Crystals that contain carbon: minimum direct gap and volume per atom

The values in the table are not measured but calculated: minimum direct gap and volume per atom for 14 crystals that contain carbon, obtained with PBEsol in GPAW.

| crystal | structure | minimum direct gap (eV) | volume per atom (Å³) |
|---|---|---|---|
| SiC5 | P3m1 | 3.02 | 7.2 |
| CO2 | P4_12_12 | 6.74 | 7.5 |
| NiCO3 | R-3c | 1.52 | 8.7 |
| CO2 | Ima2 | 7.16 | 9.2 |
| Al4CN2O | I-42m | 2.41 | 10.9 |
| K2MgC2O6 | R-3m | 4.07 | 12.0 |
| AlInCO | P6_3mc | 0.27 | 12.3 |
| Si2PbC3 | P3m1 | 1.23 | 12.7 |
| Si5Ge2SnC4 | R3 | 0.62 | 14.3 |
| Al8C4S3O | R3m | 0.30 | 14.9 |
| Al4SeC2S | I-4 | 1.36 | 15.9 |
| BaTiCO | P3m1 | 1.24 | 18.3 |
| Na3AlSeC | Ima2 | 0.94 | 19.9 |
| CsRb3CuIrC4 | P3m1 | 0.76 | 26.1 |

The minimum direct gap ranges from 0.27 eV for AlInCO up to 7.16 eV for CO2 (Ima2). Crystals with a larger minimum direct gap mostly have a smaller volume per atom. Not every pair follows this. Although BaTiCO has a larger minimum direct gap than AlInCO (1.24 eV against 0.27 eV), its volume per atom is larger (18.3 Å³ against 12.3 Å³).